## Substitution energy, change in volume per atom and distance to the site's neighbours across a set of antimony-doped crystals that contain tin

Using the unnamed code at the PBEsol level, we computed the substitution energy, change in volume per atom and distance to the site's neighbours of 11 antimony-doped crystals that contain tin. The table collects these results.

| crystal | crystal structure | defect | substitution energy (eV) | change in volume (%) | mean distance to neighbours (Å) |
|---|---|---|---|---|---|
| Si3GeSn2N8 | Pm | Sb-doped, cell of 28 atoms | 1.7 | 0.270 | 2.039 |
| GeSn3O8 | C2/m | Sb-doped, cell of 48 atoms | 1.3 | 0.951 | 2.019 |
| SnO2 | Cmmm | Sb-doped, +1% biaxial strain in the (110) plane, cell of 24 atoms | 1.3 | 0.533 | 2.049 |
| Ge15Sn | P3m1 | Sb-doped, cell of 48 atoms | 0.7 | 1.286 | 2.655 |
| Ge2Sn4Te3Se3 | Pm | Sb-doped, cell of 24 atoms | 0.6 | 1.495 | 3.037 |
| SiGe6Sn | P3m1 | Sb-doped, cell of 32 atoms | 0.4 | 0.364 | 2.634 |
| Si3Sn2 | R-3m | Sb-doped, cell of 30 atoms | 0.4 | 0.112 | 2.717 |
| CuAg5Sn2 | Pm | Sb-doped, cell of 32 atoms | 0.3 | 0.427 | 2.945 |
| SiGeSn2 | P3m1 | Sb-doped, cell of 32 atoms | 0.3 | 2.134 | 2.829 |
| Ti2Sn | P6_3/mmc | Sb-doped, cell of 36 atoms | -0.1 | -0.067 | 2.898 |
| Nb3Sn | Pm-3n | Sb-doped, cell of 32 atoms | -0.5 | -0.119 | 2.927 |

The substitution energy ranges from -0.5 eV for Sb-doped Nb3Sn to 1.7 eV for Sb-doped Si3GeSn2N8. Compare the substitution energy with the distance to the site's neighbours: where the first is higher, the second is usually smaller. Sb-doped Ge2Sn4Te3Se3 and Sb-doped SiGeSn2 go against this. The substitution energy is higher for Sb-doped Ge2Sn4Te3Se3 (0.6 eV) than for Sb-doped SiGeSn2 (0.3 eV), whereas the distance to the site's neighbours of Sb-doped Ge2Sn4Te3Se3, 3.037 Å, is larger than that of Sb-doped SiGeSn2, 2.829 Å.